The table lists the Poisson's ratio, bulk modulus, longitudinal speed of sound and extinction coefficient at 193 nm of 8 crystals with the rock-salt structure. All values were calculated with PBEsol in VASP.

| crystal | Poisson's ratio | bulk modulus (GPa) | longitudinal speed of sound (km/s) | extinction coefficient at 193 nm |
|---|---|---|---|---|
| SnTe | 0.2310 | 47 | 3.670 | 2.16 |
| MgSe | 0.2228 | 66 | 5.426 | 2.09 |
| HgS | 0.3860 | 82 | 3.402 | 1.48 |
| ZnSe | 0.2994 | 83 | 4.535 | 2.07 |
| CdS | 0.3045 | 84 | 4.715 | 1.95 |
| ZnS | 0.2840 | 100 | 5.719 | 2.41 |
| CdO | 0.3491 | 146 | 5.090 | 1.57 |
| ZrN | 0.2554 | 270 | 8.060 | 1.80 |

In most cases, the Poisson's ratio is lower where the extinction coefficient at 193 nm is higher. This is a tendency, not a rule. ZnSe is an exception. Its extinction coefficient at 193 nm is higher than that of ZrN (2.07 against 1.80). Yet its Poisson's ratio is higher: 0.2994 against 0.2554. ZnS and MgSe also break the trend. Extinction coefficient at 193 nm: 2.41 for ZnS, 2.09 for MgSe. Poisson's ratio: 0.2840 for ZnS, 0.2228 for MgSe. So ZnS has the higher extinction coefficient at 193 nm but the higher Poisson's ratio. Compare MgSe (extinction coefficient at 193 nm 2.09, Poisson's ratio 0.2228) with ZnSe (extinction coefficient at 193 nm 2.07, Poisson's ratio 0.2994). The extinction coefficient at 193 nm is close, the Poisson's ratio is clearly different. The highest extinction coefficient at 193 nm belongs to ZnS (2.41). The lowest extinction coefficient at 193 nm belongs to HgS (1.48).